Values of lattice parameter a, density and band gap for 6 crystals of space group P-43m that contain bismuth. They were calculated in Quantum ESPRESSO with PBE. The column for mean atomic mass is not computed. It is taken from the chemical formula.

| crystal | mean atomic mass (u) | a (Å) | density (g/cm³) | band gap (eV) |
|---|---|---|---|---|
| Al3GaBi4 | 123.3 | 6.443 | 6.1 | 0.0 |
| Zr4Co4Bi3Sb | 112.4 | 6.187 | 9.5 | 1.0 |
| Zr4Co4BiSb3 | 97.9 | 6.133 | 8.5 | 1.0 |
| BeBi3PS4 | 88.4 | 6.069 | 5.9 | 0.5 |
| GaIn3Bi4 | 156.3 | 6.745 | 6.8 | 0.0 |
| Ga4Bi3P | 117.1 | 6.216 | 6.5 | 0.0 |

Ranking by mean atomic mass gives exactly the ranking by lattice parameter a. For lattice parameter a, the top value is 6.745 Å, for GaIn3Bi4. The bottom value is 6.069 Å, for BeBi3PS4. The mean lattice parameter a is 6.468 Å over the 3 crystals that contain gallium. Over the others it is 6.130 Å.

Band gaps from PBE are usually smaller than measured ones. PBE tends to overestimate volumes slightly. This makes the densities slightly too low.